Calculated values of elastic constant C44 and transverse speed of sound across crystals that contain antimony

The table lists the elastic constant C44 and transverse speed of sound of 13 crystals that contain antimony. We calculate all values with r2SCAN in VASP.

<table>
<tr><th>crystal</th><th>structure</th><th>C44 (GPa)</th><th>transverse speed of sound (km/s)</th></tr>
<tr><td>MgNi2Sb</td><td>Heusler</td><td>75.77</td><td>2.5</td></tr>
<tr><td>Ta3Sb</td><td>Pm-3n</td><td>69.40</td><td>2.5</td></tr>
<tr><td>YPdSb</td><td>half-Heusler</td><td>50.22</td><td>2.5</td></tr>
<tr><td>PbSb2O6</td><td>P-31m</td><td>41.21</td><td>2.7</td></tr>
<tr><td>AlGa2SbAs2</td><td>P3m1</td><td>36.34</td><td>2.9</td></tr>
<tr><td>InNiSb</td><td>half-Heusler</td><td>32.93</td><td>2.1</td></tr>
<tr><td>Al2GaSb3</td><td>P3m1</td><td>29.24</td><td>2.7</td></tr>
<tr><td>CdSnSb2</td><td>I-42d</td><td>26.91</td><td>1.9</td></tr>
<tr><td>GaHgSbS</td><td>R3m</td><td>22.68</td><td>2.0</td></tr>
<tr><td>AlGaInSb3</td><td>P6_3mc</td><td>21.76</td><td>2.3</td></tr>
<tr><td>Ga2In5Sb7</td><td>R3m</td><td>21.10</td><td>2.0</td></tr>
<tr><td>AlIn3Sb3N</td><td>P3m1</td><td>19.51</td><td>1.7</td></tr>
<tr><td>AgSbS2</td><td>R3m</td><td>2.16</td><td>1.4</td></tr>
</table>

With 75.77 GPa, MgNi2Sb reaches the highest elastic constant C44 of the set. AgSbS2 marks the other end with 2.16 GPa. The elastic constant C44 and the transverse speed of sound follow a common trend: where the elastic constant C44 is higher, the transverse speed of sound is usually higher too. One exception is MgNi2Sb: its elastic constant C44 is higher than that of AlGa2SbAs2 (75.77 GPa against 36.34 GPa), yet its transverse speed of sound is lower (2.5 km/s against 2.9 km/s).